## Calculated Fermi velocity and density of states near the Fermi level of crystals of space group P4/mmm

We look at the Fermi velocity and density of states near the Fermi level of 9 crystals of space group P4/mmm. The numbers are calculated, not measured. The method is PBE, and the program is GPAW. The atomic positions and cells had already been relaxed with r2SCAN. Note the difference in origin: the mean atomic mass is set by the formula, while the other values are calculated.

| crystal | mean Fermi velocity (×10⁵ m/s) | DOS within 0.2 eV of the Fermi level (states/eV per atom) | mean atomic mass (u) |
|---|---|---|---|
| HfW | 4.77 | 1.018 | 181.2 |
| HgCdTe2 | 6.26 | 0.491 | 142.1 |
| TaRu | 4.80 | 1.008 | 141.0 |
| CuAu | 11.01 | 0.306 | 130.3 |
| InSb | 9.50 | 0.543 | 118.3 |
| HgCdSe2 | 5.48 | 0.341 | 117.7 |
| TaAlRu2 | 4.62 | 0.234 | 102.5 |
| CdHgS2 | 4.88 | 0.244 | 94.3 |
| HfTiCN | 6.45 | 0.309 | 63.1 |

The highest density of states near the Fermi level in the table is that of HfW. The lowest is that of TaAlRu2. A higher density of states near the Fermi level usually means a higher mean atomic mass in this table. The link is a tendency, not an exact one. An exception appears with HgCdSe2 and CuAu. Of the two, HgCdSe2 has the higher density of states near the Fermi level: 0.341 states/eV per atom versus 0.306 states/eV per atom. Its mean atomic mass, however, is lower: 117.7 u versus 130.3 u. CuAu and HfTiCN are a useful pair. They share nearly the same density of states near the Fermi level (0.306 states/eV per atom and 0.309 states/eV per atom). Yet their mean atomic mass is clearly different (130.3 u and 63.1 u).